Computed net spin moment per atom and formation energy of crystals that contain oxygen

The values in the table were obtained from PBEsol calculations in GPAW and cover the net spin moment per atom and formation energy of 11 crystals that contain oxygen. The column for mean atomic mass was filled in from the formulas, not from the calculations.

| crystal | structure | net moment per atom (μB) | formation energy (eV/atom) | mean atomic mass (u) |
|---|---|---|---|---|
| FeRuBi2O6 | P4/mmm | 0.54 | -0.9408 | 67.1 |
| BaMnWSnO6 | F-43m | 0.44 | -1.9902 | 59.1 |
| Sr2CoCuO6 | P4/mmm | 0.30 | -1.5875 | 39.4 |
| Na3Cr3GeO8 | P2/m | 0.20 | -1.9246 | 28.4 |
| TiRuPb2O6 | I4/m | 0.20 | -1.6884 | 65.9 |
| Ti2VWO8 | Cm | 0.19 | -2.5981 | 38.2 |
| Hf2NbVO8 | Cmm2 | 0.17 | -2.9910 | 52.4 |
| Ba3Mn2RuO9 | R3m | 0.13 | -2.1449 | 51.1 |
| Sr2CuTeO6 | I4/m | 0.10 | -1.8921 | 46.2 |
| HfFe2PbO6 | R3 | 0.00 | -1.8282 | 59.3 |
| BaFe2SnO6 | R3 | 0.00 | -1.6783 | 46.4 |

In this table, the net spin moment per atom and the formation energy showed no clear relation.